# Calculated band gap, ionisation energy and electron affinity of films with (11-20) faces that contain tellurium

For 13 films with (11-20) faces that contain tellurium, the band gap, ionisation energy and electron affinity below were calculated with HSE06@PBE in GPAW. A separate method, PBEsol, was used to relax the structures first.

```json
[
  {"crystal": "Ge2SnTe2Se(11-20)", "crystal structure": "P3m1", "film": "8.4 Å", "band gap (eV)": 0.859, "ionisation energy (eV)": 4.743, "electron affinity (eV)": 3.9},
  {"crystal": "GeSnTeS(11-20)", "crystal structure": "R3m", "film": "8.3 Å", "band gap (eV)": 1.081, "ionisation energy (eV)": 4.849, "electron affinity (eV)": 3.8},
  {"crystal": "SnPbTeSe(11-20)", "crystal structure": "R3m", "film": "8.8 Å", "band gap (eV)": 1.171, "ionisation energy (eV)": 4.804, "electron affinity (eV)": 3.6},
  {"crystal": "Pb2TeSe(11-20)", "crystal structure": "R-3m", "film": "8.9 Å", "band gap (eV)": 1.367, "ionisation energy (eV)": 4.972, "electron affinity (eV)": 3.6},
  {"crystal": "Ge2TeS(11-20)", "crystal structure": "R3m", "film": "4.0 Å", "band gap (eV)": 1.454, "ionisation energy (eV)": 5.180, "electron affinity (eV)": 3.7},
  {"crystal": "ZnCd2Te2Se(11-20)", "crystal structure": "P3m1", "film": "6.6 Å", "band gap (eV)": 2.253, "ionisation energy (eV)": 5.811, "electron affinity (eV)": 3.6},
  {"crystal": "MgZnTe2(11-20)", "crystal structure": "R3m", "film": "6.6 Å", "band gap (eV)": 2.562, "ionisation energy (eV)": 5.903, "electron affinity (eV)": 3.3},
  {"crystal": "MgZnHgTe3(11-20)", "crystal structure": "P3m1", "film": "4.5 Å", "band gap (eV)": 2.791, "ionisation energy (eV)": 5.907, "electron affinity (eV)": 3.1},
  {"crystal": "ZnTe(11-20)", "crystal structure": "wurtzite", "film": "10.7 Å", "band gap (eV)": 2.805, "ionisation energy (eV)": 5.740, "electron affinity (eV)": 2.9},
  {"crystal": "ZnCdTe2(11-20)", "crystal structure": "R3m", "film": "4.4 Å", "band gap (eV)": 2.906, "ionisation energy (eV)": 5.842, "electron affinity (eV)": 2.9},
  {"crystal": "Mg3Te2S(11-20)", "crystal structure": "P3m1", "film": "8.7 Å", "band gap (eV)": 3.236, "ionisation energy (eV)": 6.293, "electron affinity (eV)": 3.1},
  {"crystal": "Zn2TeSe(11-20)", "crystal structure": "R3m", "film": "4.1 Å", "band gap (eV)": 3.289, "ionisation energy (eV)": 6.144, "electron affinity (eV)": 2.9},
  {"crystal": "MgTe(11-20)", "crystal structure": "wurtzite", "film": "16.0 Å", "band gap (eV)": 3.392, "ionisation energy (eV)": 6.333, "electron affinity (eV)": 2.9}
]
```

Where the band gap is larger, the ionisation energy tends to be higher as well. ZnTe(11-20) breaks this tendency: its band gap is larger than that of MgZnTe2(11-20) (2.805 eV against 2.562 eV), yet its ionisation energy is lower (5.740 eV against 5.903 eV). The tendency fails for ZnCdTe2(11-20) and MgZnHgTe3(11-20) too. With 2.906 eV against 2.791 eV, the band gap of ZnCdTe2(11-20) is larger, yet its ionisation energy, 5.842 eV, is lower than the 5.907 eV found for MgZnHgTe3(11-20). Of these, MgTe(11-20) has the largest band gap (3.392 eV) and Ge2SnTe2Se(11-20) the smallest band gap (0.859 eV). The mean band gap is 1.037 eV among the 3 crystals that contain tin and 2.606 eV among the rest.